## Films that contain gallium with their calculated ionisation energy and minimum direct gap

Below are 6 films that contain gallium with their ionisation energy and minimum direct gap. The values come from vdW-DF2 calculations run in SIESTA 5.4.2. The structures were relaxed with a different method, r2SCAN, before these calculations.

| crystal | crystal structure | film | ionisation energy (eV) | minimum direct gap (eV) |
|---|---|---|---|---|
| ScAl2GaO6(10-10) | P-3m1 | 5.4 Å | 6.69 | 2.166 |
| GaCuSe2(110) | I-42d | 7.9 Å | 5.31 | 1.206 |
| LiGaSe2(110) | I-42d | 4.2 Å | 6.11 | 2.772 |
| GaIn2SbAs2(100) | Imm2 | 4.3 Å | 5.07 | 1.567 |
| Al4GaSb5(100) | Imm2 | 8.7 Å | 4.84 | 0.939 |
| AlGa2As2P(010) | Imm2 | 7.9 Å | 5.30 | 1.430 |

Among these crystals, LiGaSe2(110) has the largest minimum direct gap (2.772 eV) and Al4GaSb5(100) the smallest minimum direct gap (0.939 eV). There is a broad trend in the table. A higher ionisation energy tends to go with a larger minimum direct gap, though not in every case. Not every crystal fits. GaCuSe2(110) has the higher ionisation energy (5.31 eV, against 5.07 eV for GaIn2SbAs2(100)) but the smaller minimum direct gap (1.206 eV, against 1.567 eV).